# The minimum direct gaps of crystals of space group I-4

What follows is a table of 6 crystals of space group I-4 together with their minimum direct gaps. The values are not measured but calculated, using PBEsol+D3(BJ) as implemented in GPAW. Before these calculations were made, the structures had been relaxed with a different method, r2SCAN. The mean atomic mass in the table is not a result of the calculations but follows directly from the chemical formula.

```
crystal,minimum direct gap (eV),mean atomic mass (u)
Li2AlInTe4,1.8,83.26
ZnAlGaS4,2.8,41.48
Al4GaAs5,1.6,55.23
Al4GaSb5,1.1,78.65
Al4GaN5,3.6,24.77
Al4GaP5,1.9,33.25
```

- The largest minimum direct gap in the table belongs to Al4GaN5 and the smallest to Al4GaSb5, the two values being 3.6 eV and 1.1 eV.
- The minimum direct gap broadly moves against the mean atomic mass, so that crystals whose mean atomic mass is higher tend to have a minimum direct gap that is smaller.
- The tendency does not hold everywhere. Compared with Al4GaAs5, Li2AlInTe4 has the higher mean atomic mass (83.26 u against 55.23 u) but a minimum direct gap that is larger, 1.8 eV against 1.6 eV.
- The minimum direct gap decreases throughout the series Al4GaN5 3.6 eV, Al4GaP5 1.9 eV, Al4GaAs5 1.6 eV, Al4GaSb5 1.1 eV, in which one element descends its group of the periodic table.